We calculated the mean nearest-neighbour distance and density of 12 crystals of two elements with PET-MAD-S 1.6 in UPET and give the results in the table. Unlike the other columns, the mean atomic mass comes from the formula, not from the calculations.

```
crystal,structure,mean nearest-neighbour distance (Å),mean atomic mass (u),density (g/cm³)
CdPd,CsCl type,2.79,109,10.82
LuMg,WC type,3.32,100,6.34
CdSe,NiAs type,2.85,96,6.86
CsCl,P6_3/mmc,3.42,84,2.67
Cu2Se,F-43m,2.49,69,7.20
NiGe,Pnma,2.33,66,8.20
In2S3,Cc,2.46,65,4.15
Sn3N4,Fd-3m,2.12,59,7.42
NbSi2,Fddd,2.56,50,5.69
YF3,Fm-3m,2.39,36,5.75
Si5C3,Amm2,1.95,22,2.96
Li2O,rutile,1.89,10,1.77
```

The largest mean nearest-neighbour distance in the set belongs to CsCl at 3.42 Å, the smallest to Li2O at 1.89 Å. Sorting by mean atomic mass roughly sorts by mean nearest-neighbour distance as well, in the same direction. CdPd and CsCl go the other way. Although the mean atomic mass of CdPd is higher (109 u versus 84 u), its mean nearest-neighbour distance of 2.79 Å is smaller than the 3.42 Å found for CsCl.